### Data for crystals that contain cadmium: density of states near the Fermi level and Fermi velocity

Calculations with LDA (VWN) in FLEUR MaX-R8.1 were performed for 10 crystals that contain cadmium, and the resulting density of states near the Fermi level and Fermi velocity are collected in the table below. All calculations were performed on structures previously relaxed with PBE. It should be noted that the mean atomic mass is taken from the formula rather than from the calculations.

| crystal | structure | DOS within 0.2 eV of the Fermi level (states/eV per atom) | mean Fermi velocity (×10⁵ m/s) | mean atomic mass (u) |
|---|---|---|---|---|
| Cd3Pd | Cu3Au type | 0.3 | 11.64 | 110.9 |
| Zn3Cd | Pmm2 | 0.3 | 11.02 | 77.1 |
| LiCd | Fd-3m | 0.3 | 9.99 | 59.7 |
| LiMgCdPd | F-43m | 0.4 | 9.21 | 62.5 |
| Cd2TeSe | P4/mmm | 0.4 | 4.54 | 107.8 |
| MnCd2Rh | Heusler | 0.7 | 4.35 | 95.7 |
| Cd2TeSe | P-6m2 | 0.2 | 3.87 | 107.8 |
| Mn2CdHg | Heusler | 0.6 | 3.81 | 105.7 |
| Mn2ZnCd | P4/mmm | 0.9 | 3.11 | 71.9 |
| CdFeCo2 | Heusler | 1.0 | 2.57 | 71.5 |

A higher Fermi velocity tends to go with a lower density of states near the Fermi level in this table. This does not hold for LiMgCdPd and Cd2TeSe (P-6m2). The Fermi velocity of LiMgCdPd is higher (9.21 ×10⁵ m/s against 3.87 ×10⁵ m/s), but its density of states near the Fermi level is higher (0.4 states/eV per atom against 0.2 states/eV per atom). The highest Fermi velocity in the table is found for Cd3Pd (11.64 ×10⁵ m/s), the lowest for CdFeCo2 (2.57 ×10⁵ m/s). Cd2TeSe (P-6m2) and Mn2CdHg have nearly the same Fermi velocity (3.87 ×10⁵ m/s and 3.81 ×10⁵ m/s), but clearly different values of the density of states near the Fermi level (0.2 states/eV per atom and 0.6 states/eV per atom). For the 3 crystals that contain manganese, the mean Fermi velocity is 3.76 ×10⁵ m/s. For the remaining crystals it is 7.55 ×10⁵ m/s.